Using SevenNet with SevenNet-l3i5, I calculated the elastic constant C12, shear modulus and elastic constant C44 of 9 crystals that contain cadmium, and these are the values. Only the mean atomic mass is not a calculated quantity here, since it follows from the formula.

| crystal | structure | C12 (GPa) | shear modulus (GPa) | C44 (GPa) | mean atomic mass (u) |
|---|---|---|---|---|---|
| MgIn4CdO8 | F-43m | 111 | 49.3 | 61.5 | 52 |
| CdCuO2 | P4/mmm | 164 | 45.3 | 18.9 | 52 |
| CdSbO3 | R3 | 118 | 30.3 | 27.4 | 56 |
| ZnCd2S3 | I-4m2 | 35 | 18.0 | 24.6 | 64 |
| MgCdPb2N4 | I-4 | 88 | 32.9 | 47.8 | 76 |
| ZnCd2Se3 | I-4m2 | 28 | 16.1 | 21.8 | 88 |
| MgZnCdTe3 | P3m1 | 27 | 13.9 | 12.0 | 97 |
| ZnCd2Te3 | I-4m2 | 20 | 14.1 | 20.0 | 112 |
| LiDy4MnCd2 | R-3m | 44 | 11.9 | 12.3 | 117 |

MgIn4CdO8 has the highest elastic constant C44 in the table (61.5 GPa), and MgZnCdTe3 has the lowest elastic constant C44 (12.0 GPa). Broadly, the shear modulus rises with the elastic constant C44 across the table, though not in every case. An exception to this tendency: ZnCd2S3 has an elastic constant C44 of 24.6 GPa, above the 18.9 GPa of CdCuO2, but its shear modulus (18.0 GPa) is lower than that of CdCuO2 (45.3 GPa). I see a steady fall in the elastic constant C44 along ZnCd2S3 24.6 GPa, ZnCd2Se3 21.8 GPa, ZnCd2Te3 20.0 GPa, a series in which one element moves down its group.